### Distance to the site's neighbours and change in volume per atom in a set of point defects in crystals that contain gallium

Here are 10 point defects in crystals that contain gallium. For each one the table gives the distance to the site's neighbours and change in volume per atom. These are calculated values, from PET-OMat-S runs in UPET.

| crystal | crystal structure | defect | mean distance to neighbours (Å) | change in volume (%) |
|---|---|---|---|---|
| Al3Ga2Sb4As | R3m | 16.7% Hg | 2.7865 | 0.94 |
| Al2GaIn3P6 | P3m1 | 4.17% Sn | 2.7441 | 1.31 |
| GaSb | wurtzite | 5.56% Ge | 2.7219 | 0.51 |
| Ga2InP3 | P3m1 | Pb-doped, cell of 24 atoms | 2.6587 | 3.36 |
| GaIn2P3 | P3m1 | Cd-doped, +0.5% biaxial strain in the (0001) plane, cell of 24 atoms | 2.5424 | 0.17 |
| AlGaIn2P4 | P3m1 | Ge-doped, cell of 32 atoms | 2.4546 | 0.40 |
| GaAlN2 | P3m1 | Pb-doped, cell of 36 atoms | 2.1727 | 2.78 |
| GaN | zinc blende | Mg-doped, cell of 32 atoms | 2.0604 | 1.03 |
| AlGa5N6 | Cm | 20% Zn | 2.0284 | 1.00 |
| GaInO3 | C2/m | 25% Zn | 1.9636 | 1.30 |

The change in volume per atom ranges from 0.17 % for Cd-doped GaIn2P3 to 3.36 % for Pb-doped Ga2InP3. Do not look for a pattern between distance to the site's neighbours and change in volume per atom here. The table shows none.